Here you find 13 antimony-doped crystals with their distance to the site's neighbours, change in volume per atom and substitution energy, each calculated with PET-OMat-S+D3(BJ) in UPET 0.3.1.

```
crystal     crystal structure                                                              defect  mean distance to neighbours (Å)  change in volume (%)  substitution energy (eV)
Se                     P3_121                                          Sb-doped, cell of 27 atoms                            2.676                -0.977                     0.088
Ga4TeSeS2                P3m1                                          Sb-doped, cell of 32 atoms                            2.641                -0.627                     0.945
GaTlTeSe                P-6m2                                          Sb-doped, cell of 32 atoms                            2.643                -0.314                     1.103
Mo2TeS3                  P3m1                                          Sb-doped, cell of 24 atoms                            2.782                -0.141                     0.514
Sn2SeS3                  P3m1                                          Sb-doped, cell of 24 atoms                            2.660                 0.211                     0.998
ZrHf2Se4S2               P3m1                                          Sb-doped, cell of 36 atoms                            2.889                 0.283                     2.506
MgTe                 wurtzite                                          Sb-doped, cell of 36 atoms                            2.702                 0.324                     1.837
CaLi3MnN3                 R-3                                          Sb-doped, cell of 32 atoms                            2.505                 0.908                     3.716
NaSi                     C2/c                                          Sb-doped, cell of 32 atoms                            2.700                 1.925                     0.186
CrWSe2S2                 P3m1  Sb-doped, −2% biaxial strain in the (0001) plane, cell of 24 atoms                            2.646                 2.036                     1.765
WMoSe2S2                 P3m1                                          Sb-doped, cell of 24 atoms                            2.726                 2.274                     2.081
WMoTe2S2                   Cm                                          Sb-doped, cell of 36 atoms                            2.815                 2.381                     3.852
WMo3Se3S5                  Cm                                          Sb-doped, cell of 24 atoms                            2.645                 3.306                     4.964
```

Sb-doped ZrHf2Se4S2 has the largest distance to the site's neighbours in the table, 2.889 Å, and Sb-doped CaLi3MnN3 has the smallest, 2.505 Å. The change in volume per atom and the distance to the site's neighbours show no clear relation in this table. We treat the defects as neutral and take the pure elements as the source and sink for added or removed atoms.